# Data brief on crystals that contain scandium: band gaps

This brief covers 8 crystals that contain scandium. The band gaps in the table come from my RPBE calculations in Elk. The geometries come from an earlier relaxation with PBE. The mean atomic mass needs no calculation. It is fixed by the formula.

```
crystal	mean atomic mass (u)	band gap (eV)
ScPdRu (Imma)	84	0.000
ScPdIr (Imma)	115	0.000
ScNb (WC type)	69	0.000
Y2ScAlN4 (R-3m)	38	0.361
Sc2InN3 (Immm)	41	1.204
ScGaN2 (P-4m2)	36	1.893
ScAlBr4Cl2 (P-1)	58	2.199
ScAlCl6 (R-3)	36	3.075
```

The band gap and the mean atomic mass tend to move in opposite directions in this table. ScAlBr4Cl2 and Y2ScAlN4 do not fit the tendency. With 2.199 eV against 0.361 eV, ScAlBr4Cl2 has the larger band gap, while its mean atomic mass of 58 u is higher than the 38 u of Y2ScAlN4. Averaged over the 3 crystals that contain aluminium, the band gap is 1.878 eV, against 0.619 eV for the rest.